Crystals that contain nitrogen compared by band gap and effective electron mass

Calculations with LDA in FLEUR MaX-R8.1 gave the band gap and effective electron mass of the 8 crystals that contain nitrogen in this table. A separate method, r2SCAN, was used to relax the structures first. The mean atomic mass follows directly from the formula and is not a calculated value.

| crystal | structure | band gap (eV) | electron mass (mₑ) | mean atomic mass (u) |
|---|---|---|---|---|
| GaInN2 | P3m1 | 0.33 | 0.054 | 53.1 |
| YGaN2 | P3m1 | 0.89 | 0.137 | 46.7 |
| InBN2 | P-4m2 | 0.82 | 0.166 | 38.4 |
| NaSbN2 | R-3m | 1.66 | 0.200 | 43.2 |
| Sc2InN3 | P-3m1 | 0.70 | 0.533 | 41.1 |
| Sr2NCl | R-3m | 1.78 | 0.540 | 56.2 |
| Ca2NCl | R-3m | 2.22 | 0.580 | 32.4 |
| NaNbN2 | R-3m | 0.99 | 0.607 | 36.0 |

As a tendency, the effective electron mass is larger where the band gap is larger. An exception: YGaN2 has a larger band gap than Sc2InN3 (0.89 eV against 0.70 eV), and still its effective electron mass of 0.137 mₑ is smaller than that of Sc2InN3, 0.533 mₑ. The effective electron mass ranges from 0.054 mₑ for GaInN2 to 0.607 mₑ for NaNbN2.